### Net spin moment per atom, band gap on the k-point mesh and volume per atom of crystals of space group Cmc2_1 that contain oxygen

For 10 crystals of space group Cmc2_1 that contain oxygen, the net spin moment per atom, band gap on the k-point mesh and volume per atom were calculated with PBE+U, using VASP. The results are gathered in the table below. A gap below 0.1 eV counts as zero.

| crystal | net moment per atom (μB) | gap on the k-point mesh (eV) | volume per atom (Å³) |
|---|---|---|---|
| EuNb2Bi2O9 | 0.00 | 0.45 | 14.52 |
| Mn3Al2InO9 | 0.00 | 1.19 | 10.76 |
| CaNb2Fe2O9 | 0.00 | 2.53 | 13.15 |
| BaMnFeO4 | 0.00 | 1.03 | 16.18 |
| Rb2LiVO4 | 0.00 | 3.98 | 17.86 |
| NaCo4BiO7 | 0.01 | 0.00 | 13.69 |
| NaFeAgO2 | 0.80 | 0.00 | 13.74 |
| BaInCo4O7 | 0.08 | 0.43 | 13.49 |
| Mg3Mn2O7 | 0.50 | 0.86 | 9.81 |
| MnIn2O5 | 0.38 | 0.30 | 13.48 |

If we compare the band gap on the k-point mesh with the net spin moment per atom, we see a general tendency for a larger band gap on the k-point mesh to come with a smaller net spin moment per atom. The tendency is not without exceptions. Compare Mg3Mn2O7 with NaCo4BiO7: the band gap on the k-point mesh of Mg3Mn2O7, 0.86 eV, is larger than the 0.00 eV of NaCo4BiO7, and yet the net spin moment per atom of Mg3Mn2O7, 0.50 μB, is larger than that of NaCo4BiO7, 0.01 μB.